The table holds maximum atomic spin moments for 9 crystals of space group P2_1/c. The values come from r2SCAN calculations run in VASP 6.6.1. The geometries come from a prior relaxation with PBE+U. The formula alone determines the mean atomic mass given in the table.

```
crystal      max. spin moment of an atom (μB)  mean atomic mass (u)
Ba4V2O7                                  1.73                  58.7
Tl2FeF8                                  4.23                  56.1
K2Fe2Ag4O5                               3.53                  54.0
MnHgF5                                   3.75                  50.1
La2FeCoO6                                3.93                  48.9
Ca2CrWO6                                 3.02                  41.2
CoSn2As2O10                              2.70                  40.4
Na3LuV2O8                                0.00                  33.8
Mn3CuO2F6                                4.30                  31.2
```

Sorting by mean atomic mass gives no recognisable order in maximum atomic spin moment. The largest maximum atomic spin moment in the table belongs to Mn3CuO2F6 (4.30 μB), the smallest to Na3LuV2O8 (0.00 μB). The mean maximum atomic spin moment is 4.09 μB among the 3 crystals that contain fluorine and 2.48 μB among the rest.